## Crystals that contain tantalum: density of states near the Fermi level and Fermi velocity

For 10 crystals that contain tantalum, the density of states near the Fermi level and Fermi velocity were calculated with PBEsol, using FLEUR, and are collected in the table that follows. It should be mentioned that the crystal structures had been relaxed with PBE before these values were calculated. The column of mean atomic masses is derived from the formulas and not from the calculations.

| crystal | structure | DOS within 0.2 eV of the Fermi level (states/eV per atom) | mean Fermi velocity (×10⁵ m/s) | mean atomic mass (u) |
|---|---|---|---|---|
| TaRe | Cmmm | 0.5 | 6.49 | 183.58 |
| TaNbSi2 | P4/mmm | 0.7 | 5.56 | 82.51 |
| TaMoN2 | P-3m1 | 0.4 | 6.09 | 76.23 |
| TaAlNiRu | P4mm | 0.9 | 3.02 | 91.92 |
| ZrTaN2 | P-6m2 | 0.5 | 6.08 | 75.05 |
| TaNbC2 | Imm2 | 0.8 | 3.14 | 74.47 |
| TaW | Imma | 0.7 | 5.75 | 182.39 |
| TaMo3 | Cu3Au type | 1.5 | 3.34 | 117.20 |
| TaRuN2 | P-6m2 | 0.9 | 2.56 | 77.51 |
| TaC2 | P6/mmm | 0.5 | 7.69 | 68.32 |

- The density of states near the Fermi level and the Fermi velocity tend to move in opposite directions: where the density of states near the Fermi level is higher, the Fermi velocity is mostly lower.
- Consider, as a counterexample, TaC2 and TaMoN2. The density of states near the Fermi level is 0.5 states/eV per atom for TaC2 and 0.4 states/eV per atom for TaMoN2, whereas the Fermi velocity is 7.69 ×10⁵ m/s and 6.09 ×10⁵ m/s, so the Fermi velocity of TaC2 is higher despite its higher density of states near the Fermi level.
- The Fermi velocity is highest for TaC2, which reaches 7.69 ×10⁵ m/s, and lowest for TaRuN2, which has 2.56 ×10⁵ m/s.